## Crystals of space group R-3m: formation energy and mean nearest-neighbour distance

Each row of the table belongs to one of 6 crystals of space group R-3m and shows its formation energy and mean nearest-neighbour distance, as VASP calculates them with r2SCAN.

| crystal | formation energy (eV/atom) | mean nearest-neighbour distance (Å) |
|---|---|---|
| KHF2 | −2.42 | 1.52 |
| BaCN2 | −0.99 | 1.63 |
| VGaS2 | −0.72 | 2.42 |
| AuIrS2 | −0.44 | 2.32 |
| NbW3 | −0.06 | 2.76 |
| Cu6Pt | −0.03 | 2.53 |

The lowest formation energy belongs to KHF2 (−2.42 eV/atom), the highest formation energy to Cu6Pt (−0.03 eV/atom). When we move to crystals whose formation energy is higher, the mean nearest-neighbour distance mostly becomes larger too. The tendency does not hold for AuIrS2 and VGaS2. Although AuIrS2 has a higher formation energy (−0.44 eV/atom against −0.72 eV/atom), its mean nearest-neighbour distance is smaller than that of VGaS2 (2.32 Å against 2.42 Å).